**Computed substitution energy, change in volume per atom and distance to the site's neighbours for a set of gallium-doped crystals**

The table lists the substitution energy, change in volume per atom and distance to the site's neighbours of 8 gallium-doped crystals, calculated with PET-OMAD-S in UPET.

```
crystal     crystal structure                      defect  substitution energy (eV)  change in volume (%)  mean distance to neighbours (Å)
InP               zinc blende  Ga-doped, cell of 32 atoms                      -0.3                 -1.47                            2.389
InRh                CsCl type  Ga-doped, cell of 32 atoms                      -0.3                 -1.02                            2.678
PdPtSiGe               P2_1/m  Ga-doped, cell of 32 atoms                      -0.4                 -0.25                            2.658
WGe2                   I4/mmm  Ga-doped, cell of 27 atoms                      -0.1                 -0.03                            2.715
WMoSi3Ge                 P4mm  Ga-doped, cell of 24 atoms                      -0.1                 -0.01                            2.659
Si4GeC5                   I-4  Ga-doped, cell of 40 atoms                       0.7                  0.26                            2.015
NiPt3Si3Ge                 Pm  Ga-doped, cell of 32 atoms                      -0.1                  0.35                            2.627
WMo3Si4Ge4               P4mm  Ga-doped, cell of 24 atoms                       0.5                  0.65                            2.666
```

The table shows a broad positive relation between substitution energy and change in volume per atom: a higher substitution energy usually accompanies a larger change in volume per atom. An exception is Ga-doped InP: its substitution energy is higher than that of Ga-doped PdPtSiGe (-0.3 eV against -0.4 eV), yet its change in volume per atom is smaller (-1.47 % against -0.25 %). Averaged over the 5 crystals that contain silicon, the substitution energy is 0.1 eV. The average over the others is -0.2 eV. Energies are for neutral defects. Atoms removed or added are exchanged with the pure elements.